Below are 15 crystals of space group R3m with their density and elastic constant C33. All values were calculated with SevenNet-l3i5+D3(BJ) in SevenNet 0.13.0.

| crystal | density (g/cm³) | C33 (GPa) |
|---|---|---|
| Cs2SI3Br3 | 4.407 | 16.4 |
| RbLiIBr | 3.851 | 33.1 |
| AlSbTeSe2 | 5.794 | 44.5 |
| BiSbTe3 | 7.300 | 45.4 |
| InBiPCl | 5.978 | 48.8 |
| InBiTeSe2 | 7.292 | 55.4 |
| Zn2PI | 4.850 | 64.0 |
| Al4In4Sb4As3P | 4.763 | 100.4 |
| AlGaSbAs | 4.789 | 106.8 |
| Zn4CdS5 | 4.315 | 129.0 |
| MgCd4O5 | 5.823 | 177.2 |
| ScZnTlO4 | 6.682 | 191.4 |
| MgZn3CdO5 | 5.310 | 224.8 |
| MgScGaO4 | 4.238 | 234.9 |
| AlInCdO4 | 6.045 | 290.1 |

As far as this table goes, knowing the density of a crystal tells you little about its elastic constant C33. BiSbTe3 has the highest density in the table, at 7.300 g/cm³, and RbLiIBr the lowest, at 3.851 g/cm³.